This page collects calculated values of change in volume per atom, maximum atomic spin moment, maximum gap near the Fermi level and distance to the site's neighbours for 6 point defects in crystals that contain nitrogen. All calculations were carried out in VASP 6.6.1 with PBEsol.

```
crystal     crystal structure                      defect  change in volume (%)  max. spin moment of an atom (μB)  max. gap near the Fermi level (eV)  mean distance to neighbours (Å)
ScAl7N8                    Cm                    7.14% Hg                  3.23                              0.18                                 2.4                             2.22
Si5SnN8                    Pm                     6.25% O                  1.87                              0.24                                 1.6                             1.69
Hf3Si3N8                   R3   C-doped, cell of 28 atoms                  1.04                              0.34                                 1.6                             1.88
Si2N2O                 Cmc2_1  As-doped, cell of 30 atoms                  2.46                              0.37                                 2.9                             2.29
SiGe2Sn3N8                 Pm                     16.7% V                 -1.90                              0.78                                 1.2                             1.85
AlN                 rock salt                    12.5% Er                  9.56                              2.75                                 1.8                             2.20
```

In general, the distance to the site's neighbours rises with the maximum gap near the Fermi level, though not in every case. The trend does not hold for Si5SnN8 with 6.25% O and SiGe2Sn3N8 with 16.7% V. Although the maximum gap near the Fermi level of Si5SnN8 with 6.25% O is larger (1.6 eV compared with 1.2 eV), its distance to the site's neighbours of 1.69 Å is smaller than the 1.85 Å of SiGe2Sn3N8 with 16.7% V. The maximum gaps near the Fermi level range from 1.2 eV for SiGe2Sn3N8 with 16.7% V to 2.9 eV for As-doped Si2N2O.